# Calculated maximum atomic spin moment and density of states near the Fermi level of films that contain cobalt

We calculated the maximum atomic spin moment and density of states near the Fermi level of 8 films that contain cobalt. The calculations used r2SCAN+rVV10 and were run in VASP. The structures used here were relaxed with PBE before these calculations were made.

| crystal | crystal structure | film | max. spin moment of an atom (μB) | DOS within 0.2 eV of the Fermi level (states/eV per atom) |
|---|---|---|---|---|
| Co3Ir(0001) | P6_3/mmc | 8.2 Å | 2.043 | 0.557 |
| FeCoB2(010) | Amm2 | 5.7 Å | 2.581 | 0.564 |
| Fe3Co(110) | Fm-3m | 6.0 Å | 2.991 | 0.715 |
| Fe4Co(001) | I4/mmm | 14.3 Å | 3.147 | 0.717 |
| Fe3Co2Ni(010) | Cmmm | 17.5 Å | 3.151 | 0.748 |
| HfCoSi(110) | half-Heusler | 4.1 Å | 0.097 | 0.836 |
| CoPd(10-10) | R-3m | 6.2 Å | 2.153 | 0.877 |
| CoPd3(111) | Cu3Au type | 4.5 Å | 2.312 | 1.142 |

The maximum atomic spin moment does not follow the density of states near the Fermi level in any clear way here.